I ran mBJ calculations in VASP 6.6.1 for 11 point defects in crystals that contain yttrium. The table gives the resulting maximum gap near the Fermi level and maximum atomic spin moment for each of them. For the structures themselves I relied on a prior relaxation with r2SCAN.

```
crystal   crystal structure                              defect  max. gap near the Fermi level (eV)  max. spin moment of an atom (μB)
LaYP2O8               I-4m2                              25% Ge                               5.087                              0.17
YTaO4                  P2/c  Y-on-Ta antisite, cell of 24 atoms                               2.582                              0.71
Y2ScInN4                 Cm                              25% Ba                               1.042                              0.44
YNbO4                  P2/c          Mo-doped, cell of 24 atoms                               1.973                              0.81
LaYTa2O8                 C2   Cu interstitial, cell of 25 atoms                               1.901                              0.12
YScInN3                P3m1          Pb-doped, cell of 24 atoms                               1.010                              0.21
YAsO4                I4_1/a          Hf-doped, cell of 24 atoms                               2.258                              0.33
Y4MgZnS8              F-43m                             12.5% P                               0.841                              0.40
YClO                 P4/nmm          Ba-doped, cell of 24 atoms                               5.773                              0.19
LuYTa2O8                 C2          Ir-doped, cell of 24 atoms                               1.198                              1.20
YScF6                 Fm-3m          Ti-doped, cell of 32 atoms                               3.945                              0.92
```

In this table, maximum atomic spin moment and maximum gap near the Fermi level are not related in any clear way. The maximum gap near the Fermi level ranges from 0.841 eV for Y4MgZnS8 with 12.5% P up to 5.773 eV for Ba-doped YClO.